Below are the elastic constant C11, longitudinal speed of sound and Debye temperature of 14 crystals that contain aluminium. Every value was computed with PBEsol using Quantum ESPRESSO 7.5.

```json
[
  {"crystal": "Al2O3", "structure": "R-3c", "C11 (GPa)": 466.94, "longitudinal speed of sound (km/s)": 10.6, "elastic Debye temperature (K)": 1002.8},
  {"crystal": "AlB3AsP3", "structure": "P3m1", "C11 (GPa)": 245.09, "longitudinal speed of sound (km/s)": 8.6, "elastic Debye temperature (K)": 711.2},
  {"crystal": "AlInO3", "structure": "R3m", "C11 (GPa)": 304.65, "longitudinal speed of sound (km/s)": 7.4, "elastic Debye temperature (K)": 587.1},
  {"crystal": "CaLaAlO4", "structure": "I4mm", "C11 (GPa)": 278.94, "longitudinal speed of sound (km/s)": 7.3, "elastic Debye temperature (K)": 595.1},
  {"crystal": "Al4AsP3", "structure": "I-42m", "C11 (GPa)": 122.65, "longitudinal speed of sound (km/s)": 7.2, "elastic Debye temperature (K)": 484.6},
  {"crystal": "Al2Co", "structure": "antifluorite", "C11 (GPa)": 204.14, "longitudinal speed of sound (km/s)": 6.8, "elastic Debye temperature (K)": 480.4},
  {"crystal": "AlCu", "structure": "NiAs type", "C11 (GPa)": 183.91, "longitudinal speed of sound (km/s)": 5.9, "elastic Debye temperature (K)": 433.4},
  {"crystal": "AlPd", "structure": "P2_13", "C11 (GPa)": 270.83, "longitudinal speed of sound (km/s)": 5.8, "elastic Debye temperature (K)": 417.9},
  {"crystal": "SrAl2", "structure": "cubic Laves", "C11 (GPa)": 102.03, "longitudinal speed of sound (km/s)": 5.5, "elastic Debye temperature (K)": 396.2},
  {"crystal": "GaAlAs2", "structure": "P3m1", "C11 (GPa)": 130.42, "longitudinal speed of sound (km/s)": 5.3, "elastic Debye temperature (K)": 348.6},
  {"crystal": "LiHfAlPd", "structure": "F-43m", "C11 (GPa)": 189.20, "longitudinal speed of sound (km/s)": 5.2, "elastic Debye temperature (K)": 392.6},
  {"crystal": "AlSb", "structure": "zinc blende", "C11 (GPa)": 81.51, "longitudinal speed of sound (km/s)": 4.7, "elastic Debye temperature (K)": 281.8},
  {"crystal": "Al3GaSb4", "structure": "P-4m2", "C11 (GPa)": 99.04, "longitudinal speed of sound (km/s)": 4.5, "elastic Debye temperature (K)": 275.4},
  {"crystal": "AlCd2CuSe4", "structure": "I-4", "C11 (GPa)": 79.96, "longitudinal speed of sound (km/s)": 4.1, "elastic Debye temperature (K)": 228.0}
]
```

Broadly speaking, crystals whose Debye temperature is higher mostly have a higher elastic constant C11 too. Comparing Al4AsP3 and AlPd shows an exception. The Debye temperature is higher for Al4AsP3 (484.6 K) than for AlPd (417.9 K). The elastic constant C11, however, is lower for Al4AsP3 (122.65 GPa) than for AlPd (270.83 GPa). Likewise, AlB3AsP3 and AlInO3 do not follow the trend. The Debye temperature of AlB3AsP3 is higher, at 711.2 K against 587.1 K for AlInO3, yet the elastic constant C11 of AlB3AsP3, 245.09 GPa, is lower than that of AlInO3, 304.65 GPa. The mean elastic constant C11 is 350.18 GPa for the 3 crystals that contain oxygen and 155.34 GPa for all the others. The elastic constant C11 ranges from 79.96 GPa for AlCd2CuSe4 up to 466.94 GPa for Al2O3.